### Calculated mean nearest-neighbour distance and surface energy of films with (11-20) faces that contain nitrogen

Calculations with PET-OMAD-S in UPET yield the mean nearest-neighbour distance and surface energy of 13 films with (11-20) faces that contain nitrogen, which the table collects.

```
crystal	crystal structure	film	mean nearest-neighbour distance (Å)	surface energy (J/m²)
AlBN2(11-20)	P3m1	8.6 Å	1.593	0.991
MgSiN2(11-20)	P3m1	10.8 Å	1.772	0.879
Ti3AlN4(11-20)	P3m1	6.4 Å	1.881	1.864
ScAlN2(11-20)	R3m	8.2 Å	1.910	1.508
AlGaAsN(11-20)	R3m	3.5 Å	1.973	0.279
Ti2CN(11-20)	R-3m	6.0 Å	1.981	3.464
HfTiN2(11-20)	P-6m2	4.6 Å	1.992	2.641
Hf2AgN3(11-20)	R-3m	6.5 Å	2.016	1.735
GaIn3N4(11-20)	R3m	8.6 Å	2.035	1.377
HfTiTaN3(11-20)	P3m1	4.6 Å	2.097	2.688
AlInSbN(11-20)	R3m	5.8 Å	2.103	0.497
HfMoN2(11-20)	P-6m2	5.5 Å	2.104	1.256
ZrHfN2(11-20)	P-6m2	7.8 Å	2.143	2.533
```

Knowing the mean nearest-neighbour distance of a crystal here says little about its surface energy. For HfTiTaN3(11-20) and HfMoN2(11-20), the mean nearest-neighbour distance is almost the same (2.097 Å and 2.104 Å), while the surface energy is 2.688 J/m² for the first and 1.256 J/m² for the second.